This table covers 12 crystals that contain oxygen. Listed are band gaps, calculated at the AM05 level with VASP 6.6.1. Geometries come from an earlier relaxation with PBE. Mean atomic mass comes directly from the chemical formula, not from the calculations.

\begin{tabular}{lrr}
\hline
crystal & mean atomic mass (u) & band gap (eV) \\
\hline
Ba2VSbO6 (Amm2) & 54.3 & 2.802 \\
HfTiO4 (P2/c) & 48.4 & 2.777 \\
Ga2O3 (C2/m) & 37.5 & 1.997 \\
TiSnPb2O6 (Pmm2) & 67.7 & 1.855 \\
ZnO (rock salt) & 40.7 & 0.719 \\
TiWO5 (I4mm) & 44.5 & 0.620 \\
MgCd2O3 (P3m1) & 49.5 & 0.323 \\
BaSrRu2O6 (Fm-3m) & 52.3 & 0.000 \\
K2OsMoO6 (P4/mmm) & 46.0 & 0.000 \\
Ta2NbWO8 (C2/m) & 63.9 & 0.000 \\
Mg2HgGeO4 (R3m) & 48.2 & 0.000 \\
V2O5 (I4/mmm) & 26.0 & 0.000 \\
\hline
\end{tabular}

Mean atomic mass does not follow band gap in any clear way across this table. The 3 entries that contain titanium have an average band gap of 1.751 eV, compared with 0.649 eV for all other entries.

Calculations with AM05 usually give band gaps below the measured ones.